**Density, density of states near the Fermi level and mean nearest-neighbour distance of crystals that contain nitrogen**

Table of density, density of states near the Fermi level and mean nearest-neighbour distance, calculated with WC in Quantum ESPRESSO, covering 13 crystals that contain nitrogen. Unlike the other columns, the mean atomic mass follows from the formula alone.

| crystal | structure | density (g/cm³) | mean atomic mass (u) | DOS within 0.2 eV of the Fermi level (states/eV per atom) | mean nearest-neighbour distance (Å) |
|---|---|---|---|---|---|
| B2AsN | R3m | 4.714 | 27.6 | 0.1 | 1.72 |
| AlGaSbN | P3m1 | 5.355 | 58.1 | 0.2 | 2.11 |
| Ga3SbN4 | P-43m | 6.110 | 48.4 | 0.3 | 2.02 |
| ZrTiN2 | P-6m2 | 6.534 | 41.8 | 0.3 | 2.18 |
| Ta2Nb2CN | P3m1 | 11.692 | 95.6 | 0.4 | 2.17 |
| GaSbN2 | P-4m2 | 6.236 | 54.9 | 0.4 | 2.05 |
| Ti2AlN | P6_3/mmc | 4.387 | 34.2 | 0.5 | 2.25 |
| Zr2Ta2CN | P3m1 | 10.693 | 95.1 | 0.6 | 2.21 |
| RuN | zinc blende | 8.336 | 57.5 | 0.6 | 1.95 |
| FeN | zinc blende | 6.343 | 34.9 | 0.6 | 1.81 |
| WN | wurtzite | 14.098 | 98.9 | 0.7 | 1.99 |
| RuMoN2 | R-3m | 9.633 | 56.3 | 0.7 | 2.13 |
| ZrWN | P4/nmm | 11.220 | 96.4 | 0.9 | 2.20 |

The density of states near the Fermi level broadly follows the density: a higher density usually comes with a higher density of states near the Fermi level. Against the trend, ZrTiN2 has a density of states near the Fermi level of 0.3 states/eV per atom, lower than the 0.5 states/eV per atom of Ti2AlN, even though its density of 6.534 g/cm³ is higher than the 4.387 g/cm³ of Ti2AlN. ZrWN has the highest density of states near the Fermi level, at 0.9 states/eV per atom. B2AsN has the lowest, at 0.1 states/eV per atom.